# Crystals of space group P4/mmm that contain oxygen: degree of spin polarisation near the Fermi level and volume per atom

We list 11 crystals of space group P4/mmm that contain oxygen in the table below. Each row shows the degree of spin polarisation near the Fermi level and volume per atom of one crystal. These values were computed with r2SCAN in the unnamed plane-wave code.

```
crystal	degree of spin polarisation (%)	volume per atom (Å³)
K2IrMoO6	14	11.96
Sr2RuPbO6	33	14.00
Ba2TiTaO6	37	13.34
BiVO4	53	10.73
SrLuFe2O5	60	12.02
Ti2NbPbO6	62	11.72
Ba2HfRuO6	86	13.77
NbRuPb2O6	86	12.91
Sr2ZrRuO6	88	13.26
Sr2TiRuO6	90	12.04
KTi2FeO6	100	11.25
```

In this table, the degree of spin polarisation near the Fermi level and the volume per atom show no clear relation. No crystal in the table has a degree of spin polarisation near the Fermi level above that of KTi2FeO6, which is 100 %. None has a degree of spin polarisation near the Fermi level below that of K2IrMoO6, which is 14 %.